Volume per atom and minimum optical phonon frequency for crystals that contain tantalum

The table below lists the volume per atom and minimum optical phonon frequency of 11 crystals that contain tantalum. All values were calculated with PBE in CP2K 2026.2.

```json
[
  {"crystal": "TiTaSi2 (Pmmm)", "volume per atom (Å³)": 15.21, "min. optical phonon at Γ (cm⁻¹)": -53.23},
  {"crystal": "TaSiSnC (Pmm2)", "volume per atom (Å³)": 17.15, "min. optical phonon at Γ (cm⁻¹)": 75.20},
  {"crystal": "ScTaO4 (I-4m2)", "volume per atom (Å³)": 13.29, "min. optical phonon at Γ (cm⁻¹)": 88.23},
  {"crystal": "TaMo3 (Cu3Au type)", "volume per atom (Å³)": 16.68, "min. optical phonon at Γ (cm⁻¹)": 95.80},
  {"crystal": "TaSi2BiO8 (I-4m2)", "volume per atom (Å³)": 11.84, "min. optical phonon at Γ (cm⁻¹)": 103.42},
  {"crystal": "Ta2As3P (Cm)", "volume per atom (Å³)": 17.81, "min. optical phonon at Γ (cm⁻¹)": 123.47},
  {"crystal": "TaS4 (P4/mcc)", "volume per atom (Å³)": 19.18, "min. optical phonon at Γ (cm⁻¹)": 123.87},
  {"crystal": "TaW (Cmmm)", "volume per atom (Å³)": 16.91, "min. optical phonon at Γ (cm⁻¹)": 138.08},
  {"crystal": "TaVC (P3m1)", "volume per atom (Å³)": 12.45, "min. optical phonon at Γ (cm⁻¹)": 176.60},
  {"crystal": "TaNbMo2 (Heusler)", "volume per atom (Å³)": 16.92, "min. optical phonon at Γ (cm⁻¹)": 182.14},
  {"crystal": "TaV3C4 (Pm-3m)", "volume per atom (Å³)": 9.66, "min. optical phonon at Γ (cm⁻¹)": 185.33}
]
```

If you compare the minimum optical phonon frequency with the volume per atom, no clear pattern shows up in this table. TaNbMo2 and TaV3C4 are close in minimum optical phonon frequency, 182.14 cm⁻¹ against 185.33 cm⁻¹, yet they differ clearly in volume per atom, 16.92 Å³ against 9.66 Å³. Phonon tables like this one list imaginary frequencies as negative values. Whenever one appears, the structure is not stable in this form.